## Computed density of states near the Fermi level and work function for films that contain nickel

Using vdW-DF in SIESTA 5.4.2, we computed the density of states near the Fermi level and work function of 10 films that contain nickel. The table summarizes what came out. Keep in mind that the geometries come from an earlier relaxation with PBEsol.

| crystal | crystal structure | film | DOS within 0.2 eV of the Fermi level (states/eV per atom) | work function (eV) |
|---|---|---|---|---|
| AlIn2Ni2(0001) | – | 10 Å, Al at the surface | 0.35 | 4.19 |
| AlGaNi2(110) | – | 8 Å, Ga at the surface | 0.53 | 4.57 |
| Ni4W(110) | I4/m | 8.0 Å | 1.14 | 4.05 |
| AlNi(110) | – | 12 Å, Al at the surface | 0.47 | 4.58 |
| In3Ni2(0001) | – | 10 Å, In at the surface | 0.46 | 4.02 |
| Al2Ni3Pt(110) | – | 12 Å, Pt at the surface | 0.59 | 4.92 |
| GaIn2Ni2(0001) | – | 10 Å, Ga at the surface | 0.43 | 4.48 |
| LuAlNiRe(110) | F-43m | 4.4 Å | 0.90 | 2.71 |
| Ni2Pd(001) | C2/c | 6.3 Å | 1.78 | 4.99 |
| MnNi3(311) | Cu3Au type | 5.3 Å | 1.25 | 3.99 |

The work function spans a range from 2.71 eV for LuAlNiRe(110) up to 4.99 eV for Ni2Pd(001). There is no clear connection here between density of states near the Fermi level and work function.